Films with (0001) faces: work function and mean nearest-neighbour distance

The table lists the work function and mean nearest-neighbour distance of 10 films with (0001) faces, calculated with LDA in SIESTA.

```
crystal          crystal structure                     film  work function (eV)  mean nearest-neighbour distance (Å)
In2Tl3(0001)                     –  14 Å, In at the surface                3.90                               3.2369
Mg(0001)                       hcp                   15.4 Å                3.32                               3.1296
Sb(0001)                      R-3m                   14.7 Å                4.36                               2.9194
Ag3Au(0001)                      –  10 Å, Ag at the surface                4.96                               2.8250
Ti3Sn(0001)                      –   7 Å, Sn at the surface                4.08                               2.8090
Mg3Ag3Au2(0001)                  –  10 Å, Mg at the surface                3.99                               2.8068
Rh(0001)                       hcp                   15.2 Å                5.51                               2.6306
In3Ni2(0001)                 P-3m1                    5.3 Å                4.47                               2.6266
Cu3Ag3Au2(0001)                  –  10 Å, Cu at the surface                4.97                               2.6237
Ni3Sn(0001)               P6_3/mmc                    6.3 Å                4.82                               2.4964
```

The work function is largest for Rh(0001) (5.51 eV) and smallest for Mg(0001) (3.32 eV). Mean nearest-neighbour distance and work function mostly move in opposite directions here. One exception: Rh(0001) has a larger mean nearest-neighbour distance than Ni3Sn(0001) (2.6306 Å against 2.4964 Å), while its work function is larger (5.51 eV against 4.82 eV).